Current results on ionisation energy, electron affinity and band gap for films with (11-20) faces

I have now computed ionisation energy, electron affinity and band gap for 12 films with (11-20) faces with HSE06@PBE, running GPAW 26.7.0, and the results are collected in the following table. All structures were relaxed beforehand with r2SCAN, and I kept them fixed for the calculations reported here.

| crystal | crystal structure | film | ionisation energy (eV) | electron affinity (eV) | band gap (eV) |
|---|---|---|---|---|---|
| InAlSb2(11-20) | R3m | 11.2 Å | 5.0 | 3.85 | 1.1 |
| GeSn2Te2Se(11-20) | P3m1 | 8.5 Å | 5.0 | 3.85 | 1.1 |
| AlIn2Sb3(11-20) | P3m1 | 6.8 Å | 5.0 | 4.31 | 0.7 |
| Si5Sn(11-20) | P3m1 | 8.0 Å, H-capped | 5.0 | 3.25 | 1.8 |
| MgPbTeSe(11-20) | R3m | 8.5 Å | 5.4 | 3.29 | 2.1 |
| CdPbTeS(11-20) | R3m | 4.2 Å | 5.6 | 3.18 | 2.4 |
| AlGa2As3(11-20) | P3m1 | 4.0 Å | 5.8 | 3.37 | 2.4 |
| Al2InAs3(11-20) | P3m1 | 4.1 Å | 5.9 | 3.35 | 2.5 |
| Al2GaAsP2(11-20) | P3m1 | 7.8 Å | 5.9 | 3.94 | 2.0 |
| Cd2TeSe(11-20) | P3m1 | 8.9 Å | 6.0 | 3.87 | 2.2 |
| GaAgO2(11-20) | R-3m | 4.5 Å | 6.3 | 4.21 | 2.1 |
| CsClO3(11-20) | R3m | 9.5 Å | 7.4 | 0.78 | 6.6 |

On the whole, a higher ionisation energy is mostly found in the crystals whose band gap is larger. I note an exception in CdPbTeS(11-20) compared with GaAgO2(11-20): its band gap is larger (2.4 eV versus 2.1 eV), while its ionisation energy is lower (5.6 eV versus 6.3 eV).